Point defects in crystals that contain barium: substitution energy and density of states near the Fermi level

Here are 7 point defects in crystals that contain barium with their substitution energy and density of states near the Fermi level, all calculated with PBE in CP2K.

| crystal | crystal structure | defect | substitution energy (eV) | DOS within 0.4 eV of the Fermi level (states/eV per atom) |
|---|---|---|---|---|
| BaSrSi4 | P-3m1 | In-doped, cell of 24 atoms | 0.24 | 0.284 |
| BaAlGe | P-6m2 | Ga-doped, +2.25% biaxial strain in the (0001) plane, cell of 24 atoms | -0.20 | 0.507 |
| BaSrNb2O6 | Fm-3m | H-doped, cell of 30 atoms | 5.19 | 0.312 |
| BaSrPd4As4 | C2/m | Sb-doped, cell of 30 atoms | 0.13 | 0.452 |
| BaAl2P2 | P6_3/mmc | Ge-doped, cell of 30 atoms | 1.54 | 0.146 |
| BaPtSi | P2_13 | Au-doped, cell of 24 atoms | 0.78 | 0.250 |
| BaMg2Al2 | Cm | Hg-doped, cell of 30 atoms | -0.39 | 0.536 |

As a rule, though not a strict one, a crystal with a higher substitution energy has a lower density of states near the Fermi level. Against this tendency, H-doped BaSrNb2O6 has a higher substitution energy than Au-doped BaPtSi (5.19 eV against 0.78 eV) and yet a higher density of states near the Fermi level (0.312 states/eV per atom against 0.250 states/eV per atom). The density of states near the Fermi level is highest for Hg-doped BaMg2Al2, at 0.536 states/eV per atom, and lowest for Ge-doped BaAl2P2, at 0.146 states/eV per atom. The defects are neutral, and their energies refer to atoms exchanged with the pure elements.